LDA calculations in GPAW gave the work function and density of states near the Fermi level listed here for 10 films with (10-10) faces. Before these calculations, the crystal structures had been relaxed with PBE.

```
crystal         crystal structure                     film  work function (eV)  DOS within 0.2 eV of the Fermi level (states/eV per atom)
Al3Cu2(10-10)               P-3m1                   10.8 Å               4.754                                                       0.38
Mo4AsC3(10-10)                  –  10 Å, As at the surface               5.201                                                       0.60
InP(10-10)              NiAs type                   10.1 Å               5.500                                                       0.50
FeGe(10-10)                P6/mmm                   15.7 Å               4.687                                                       0.95
VMoAs2(10-10)               P-3m1                    5.7 Å               4.951                                                       0.91
TaN(10-10)                  P-62m                   15.1 Å               4.256                                                       0.38
TaVC2(10-10)                 R-3m                    3.6 Å               4.358                                                       0.61
TiAl(10-10)                 P-3m1                    5.1 Å               4.355                                                       1.28
TiNb3C2(10-10)                  –  11 Å, Ti at the surface               3.198                                                       0.83
MoC(10-10)                      –   10 Å, C at the surface               4.840                                                       0.41
```

No clear trend connects density of states near the Fermi level with work function in this table. The 3 crystals that contain molybdenum have a mean work function of 4.997 eV, the others one of 4.444 eV.